### Effective electron mass and formation energy of crystals that contain indium

With r2SCAN+D3(BJ)-ATM in the unnamed plane-wave code, the effective electron mass and formation energy were calculated for 8 crystals that contain indium. The results are listed in the table. These results do not establish that all of the crystals can be made. Some exist only on paper.

| crystal | electron mass (mₑ) | formation energy (eV/atom) |
|---|---|---|
| In4As3P (Cmm2) | 0.03 | -0.3691 |
| In4SbP3 (P-43m) | 0.04 | -0.2839 |
| GaIn4P5 (R3m) | 0.10 | -0.3719 |
| ScIn5N6 (P31m) | 0.15 | -0.4300 |
| Sc3Al3GaIn4BN12 (P3) | 0.22 | -0.9490 |
| Sc3Al3Ga3In2BN12 (P3) | 0.27 | -1.0588 |
| YScInN3 (Imm2) | 0.42 | -1.3742 |
| InHO (Fddd) | 0.51 | -0.8922 |

Of all entries, the formation energy of In4SbP3 is highest (-0.2839 eV/atom). That of YScInN3 is lowest (-1.3742 eV/atom). In most cases, a larger effective electron mass goes with a lower formation energy. Exceptions may occur. One exception is InHO compared with Sc3Al3Ga3In2BN12: InHO has the larger effective electron mass of the two (0.51 mₑ against 0.27 mₑ), yet its formation energy is higher (-0.8922 eV/atom against -1.0588 eV/atom). The crystals that contain phosphorus number 3. A mean formation energy of -0.3416 eV/atom is found for them, against -0.9408 eV/atom for the rest.